# Electron affinity and minimum direct gap of films that contain strontium

Below are calculated electron affinity and minimum direct gap for 13 films that contain strontium. Method: PBEsol, program: VASP.

| crystal | crystal structure | film | electron affinity (eV) | minimum direct gap (eV) |
|---|---|---|---|---|
| BaSrH2Cl2(100) | – | 9 Å, Sr at the surface | 1.7 | 3.906 |
| SrWO4(001) | I4_1/a | 8.9 Å | 2.8 | 4.433 |
| SrCaSi(001) | Pnma | 9.0 Å | 2.2 | 0.275 |
| SrCa4S5(11-20) | R-3m | 8.1 Å | 2.2 | 2.415 |
| SrCd2As2(10-11) | P-3m1 | 3.4 Å | 3.2 | 0.773 |
| SrCl2(010) | Pnnm | 6.6 Å | 2.4 | 5.168 |
| SrCaH4(010) | – | 14 Å, H at the surface | 1.1 | 2.768 |
| Sr2MgWO6(100) | I4/m | 11.1 Å | 3.6 | 1.880 |
| SrCdF4(11-20) | R-3m | 7.9 Å | 2.6 | 4.280 |
| Sr4H7F(001) | – | 14 Å, F at the surface | 1.1 | 2.985 |
| SrO(001) | rock salt | 10.3 Å | 1.1 | 2.514 |
| SrCaO4(100) | I422 | 9.7 Å | 1.4 | 2.562 |
| SrAl2Si2(11-20) | P-3m1 | 8.4 Å | 3.3 | 0.775 |

Of all the crystals here, SrCaSi(001) has the smallest minimum direct gap, 0.275 eV, and SrCl2(010) the largest, 5.168 eV. Sorting by minimum direct gap tells little about electron affinity. The two look unrelated in this set.